# Crystals of two elements: calculated volume per atom and density of states near the Fermi level

The table below lists the volume per atom and density of states near the Fermi level of 10 crystals of two elements, calculated with optB86b-vdW in VASP.

| crystal | volume per atom (Å³) | DOS within 0.2 eV of the Fermi level (states/eV per atom) |
|---|---|---|
| Al3Pt2 (P-3m1) | 16.11 | 0.2 |
| AlAg (P2_13) | 16.74 | 0.2 |
| Cu3Sn (Pmmn) | 14.28 | 0.3 |
| AgAu3 (I4/mmm) | 17.37 | 0.3 |
| Cu3Ag (I4/mmm) | 13.11 | 0.3 |
| AuSn (NiAs type) | 23.17 | 0.3 |
| NiSi (P2_13) | 11.42 | 0.3 |
| W2N3 (P6_3/mmc) | 11.26 | 0.4 |
| NiSe (R3m) | 15.84 | 0.5 |
| Zr2Si (P-62m) | 19.59 | 0.8 |

Within this set, knowing the volume per atom of a crystal says little about its density of states near the Fermi level.